I calculated the Fermi velocity and mean nearest-neighbour distance of 11 crystals with the antifluorite structure with PBEsol, using GPAW, and collect the results in the table below. I obtained the mean atomic mass from the chemical formula alone, not from the calculations.

```json
[
  {"crystal": "Hg2Sn", "mean Fermi velocity (×10⁵ m/s)": 10.57, "mean nearest-neighbour distance (Å)": 2.984, "mean atomic mass (u)": 173},
  {"crystal": "In2Pb", "mean Fermi velocity (×10⁵ m/s)": 7.73, "mean nearest-neighbour distance (Å)": 3.129, "mean atomic mass (u)": 146},
  {"crystal": "Rh2As", "mean Fermi velocity (×10⁵ m/s)": 7.80, "mean nearest-neighbour distance (Å)": 2.463, "mean atomic mass (u)": 94},
  {"crystal": "Rh2P", "mean Fermi velocity (×10⁵ m/s)": 8.57, "mean nearest-neighbour distance (Å)": 2.384, "mean atomic mass (u)": 79},
  {"crystal": "Ga2Cu", "mean Fermi velocity (×10⁵ m/s)": 12.48, "mean nearest-neighbour distance (Å)": 2.495, "mean atomic mass (u)": 68},
  {"crystal": "Mg2Sb", "mean Fermi velocity (×10⁵ m/s)": 7.75, "mean nearest-neighbour distance (Å)": 2.959, "mean atomic mass (u)": 57},
  {"crystal": "V2Ni", "mean Fermi velocity (×10⁵ m/s)": 2.40, "mean nearest-neighbour distance (Å)": 2.392, "mean atomic mass (u)": 54},
  {"crystal": "Co2P", "mean Fermi velocity (×10⁵ m/s)": 4.74, "mean nearest-neighbour distance (Å)": 2.214, "mean atomic mass (u)": 50},
  {"crystal": "Li2Sn", "mean Fermi velocity (×10⁵ m/s)": 6.54, "mean nearest-neighbour distance (Å)": 2.812, "mean atomic mass (u)": 44},
  {"crystal": "Al2Cu", "mean Fermi velocity (×10⁵ m/s)": 11.46, "mean nearest-neighbour distance (Å)": 2.485, "mean atomic mass (u)": 39},
  {"crystal": "Al2Ni", "mean Fermi velocity (×10⁵ m/s)": 8.93, "mean nearest-neighbour distance (Å)": 2.441, "mean atomic mass (u)": 38}
]
```

- The Fermi velocity ranges from 2.40 ×10⁵ m/s for V2Ni to 12.48 ×10⁵ m/s for Ga2Cu.
- I see no systematic connection between the Fermi velocity and the mean nearest-neighbour distance in these data.
- Although the mean nearest-neighbour distance is almost equal for Rh2As (2.463 Å) and Ga2Cu (2.495 Å), the Fermi velocity is 7.80 ×10⁵ m/s for the former and 12.48 ×10⁵ m/s for the latter.